## Mean nearest-neighbour distance, maximum zone-centre phonon frequency without LO shift and density of crystals of space group P-3m1 that contain germanium: calculated values

For 11 crystals of space group P-3m1 that contain germanium, the mean nearest-neighbour distance, maximum zone-centre phonon frequency without LO shift and density were computed with PET-OMat-S in UPET 0.3.1, and the results appear in the table.

```
crystal     mean nearest-neighbour distance (Å)  max. phonon at Γ, no LO shift (cm⁻¹)  density (g/cm³)
LiAgGe2B2                                 2.316                                 656.9              5.3
Na2ZnGeO4                                 2.083                                 547.6              3.7
SiGe                                      2.408                                 466.0              3.8
Rb2PtGe2                                  2.780                                 369.1              3.9
Mg2GeSe3                                  2.778                                 300.0              4.6
ZnNiGe2                                   2.446                                 262.5              6.9
Ge3Sn                                     2.542                                 260.3              5.2
LaMg2Ge2                                  2.831                                 232.6              4.4
NiRh2Ge3                                  2.577                                 187.6              9.4
GePb2                                     2.781                                 163.9              7.4
Ge2SnTe2Se                                2.972                                 152.9              6.1
```

At one end of the range was Ge2SnTe2Se, with a mean nearest-neighbour distance of 2.972 Å. At the other was Na2ZnGeO4, with 2.083 Å. Crystals with a larger mean nearest-neighbour distance mostly had a lower maximum zone-centre phonon frequency without LO shift. A counterexample came from Rb2PtGe2 and Ge3Sn: with 2.780 Å the mean nearest-neighbour distance of Rb2PtGe2 was larger than the 2.542 Å of Ge3Sn, but its maximum zone-centre phonon frequency without LO shift of 369.1 cm⁻¹ was higher than 260.3 cm⁻¹. Although the mean nearest-neighbour distance of Rb2PtGe2 (2.780 Å) was close to that of GePb2 (2.781 Å), their maximum zone-centre phonon frequencies without LO shift differed markedly, at 369.1 cm⁻¹ and 163.9 cm⁻¹.